Films with (100) faces: calculated electron affinity and band gap

Calculations were carried out with SIESTA 5.4.2 at the RPBE level for 17 films with (100) faces. The electron affinity and band gap obtained are listed below. All structures had been relaxed previously, using PBEsol.

```
crystal,crystal structure,film,electron affinity (eV),band gap (eV)
Mg5ZnO6(100),C2/m,19.0 Å,1.09,3.55
ZrO2(100),P4_2/nmc,3.6 Å,2.23,3.54
NaZnSb(100),P4/nmm,4.4 Å,2.30,0.73
YSc2InN4(100),I4/mmm,11.6 Å,2.38,0.97
SiO2(100),P2_1,4.4 Å,2.50,5.78
Si2Ge3Sn(100),I-4m2,"4.0 Å, H-capped",2.98,1.58
ZnCdHgTe3(100),Imm2,4.5 Å,2.99,2.07
HfTiO4(100),C2/m,10.1 Å,3.28,2.31
KAg2SbTe4(100),I-42m,14.6 Å,3.33,0.52
AlGa2SbAs2(100),Imm2,4.1 Å,3.49,1.24
Al3As2P(100),I-4m2,7.9 Å,4.04,1.18
GaInN2(100),Pmn2_1,10.0 Å,4.15,1.01
AlIn2Cu3O6(100),C2/m,10.1 Å,4.30,0.38
Nb2O5(100),C2/m,19.3 Å,4.33,1.06
Ga2O3(100),C2/m,17.9 Å,4.52,2.33
HfSnS4(100),P2_1,6.2 Å,4.91,1.60
TiGeO4(100),Cmmm,6.4 Å,4.92,2.65
```

Among the crystals listed, the band gap is largest for SiO2(100), at 5.78 eV, and smallest for AlIn2Cu3O6(100), at 0.38 eV. From the values obtained, no clear connection between the electron affinity and the band gap is found. For the 8 entries that contain oxygen, the band gap averages 2.70 eV. The remaining entries average 1.21 eV.